The table below lists the maximum atomic spin moment and maximum gap near the Fermi level of 7 point defects in crystals that contain zirconium, all calculated with WC in SIESTA 5.4.2. The crystal structures used here had been relaxed beforehand with PBE.

<table>
<tr><th>crystal</th><th>crystal structure</th><th>defect</th><th>max. spin moment of an atom (μB)</th><th>max. gap near the Fermi level (eV)</th></tr>
<tr><td>ZrO2</td><td>Ccce</td><td>La-doped, +1.5% biaxial strain in the (110) plane, cell of 24 atoms</td><td>0.09</td><td>3.94</td></tr>
<tr><td>ZrHfGe2O8</td><td>I-4</td><td>Al-doped, cell of 24 atoms</td><td>0.13</td><td>3.72</td></tr>
<tr><td>Zr3HfO8</td><td>I-42m</td><td>Zr vacancy (site 1 of 2), cell of 23 atoms</td><td>0.61</td><td>3.57</td></tr>
<tr><td>Zr2SiGeO8</td><td>I-4</td><td>Zr vacancy (site 1 of 2), cell of 23 atoms</td><td>0.60</td><td>3.24</td></tr>
<tr><td>ZrHfO4</td><td>Pban</td><td>Hf vacancy, cell of 23 atoms</td><td>0.70</td><td>2.86</td></tr>
<tr><td>Zr4HfO10</td><td>I4/m</td><td>Nb-doped, cell of 60 atoms</td><td>0.79</td><td>2.47</td></tr>
<tr><td>ZrTiO4</td><td>P2_1</td><td>V-doped, cell of 24 atoms</td><td>0.95</td><td>1.65</td></tr>
</table>

In general, a larger maximum atomic spin moment goes along with a smaller maximum gap near the Fermi level in this set. The tendency does not hold for every pair. The Zr vacancy in Zr3HfO8 has the larger maximum atomic spin moment (0.61 μB against 0.60 μB for the Zr vacancy in Zr2SiGeO8), yet its maximum gap near the Fermi level of 3.57 eV is larger than that of the Zr vacancy in Zr2SiGeO8, at 3.24 eV. At one end of the range stands V-doped ZrTiO4, whose maximum atomic spin moment of 0.95 μB is the largest in the table, and at the other end La-doped ZrO2, with 0.09 μB.